**Calculated bulk modulus, density of states near the Fermi level, Fermi velocity and mean nearest-neighbour distance of crystals of two elements**

For each of 6 crystals of two elements, the table records the bulk modulus, density of states near the Fermi level, Fermi velocity and mean nearest-neighbour distance as calculated with vdW-DF3-opt1 in Quantum ESPRESSO.

```
crystal     structure  bulk modulus (GPa)  DOS within 0.2 eV of the Fermi level (states/eV per atom)  mean Fermi velocity (×10⁵ m/s)  mean nearest-neighbour distance (Å)
TiTe2       CdI2 type               37.77                                                       0.48                             4.3                                2.757
TaPd           P4/nmm              222.84                                                       0.58                             4.4                                2.694
TaPd             R-3m              211.63                                                       0.83                             5.0                                2.837
Pd2Si    antifluorite              174.85                                                       0.59                             5.6                                2.463
LaS         rock salt               89.49                                                       0.57                             6.9                                2.913
YS          rock salt              103.20                                                       0.45                             8.8                                2.741
```

- Of the crystals listed, TaPd (R-3m) has the highest density of states near the Fermi level, at 0.83 states/eV per atom, and YS the lowest, at 0.45 states/eV per atom.
- As a rule, though not without exceptions, the crystals whose density of states near the Fermi level is higher also have the higher bulk modulus.
- Compared with YS, TiTe2 has the higher density of states near the Fermi level (0.48 states/eV per atom against 0.45 states/eV per atom) and yet the lower bulk modulus (37.77 GPa against 103.20 GPa).
- The 3 crystals that contain palladium have a mean density of states near the Fermi level of 0.67 states/eV per atom, against 0.50 states/eV per atom for the others.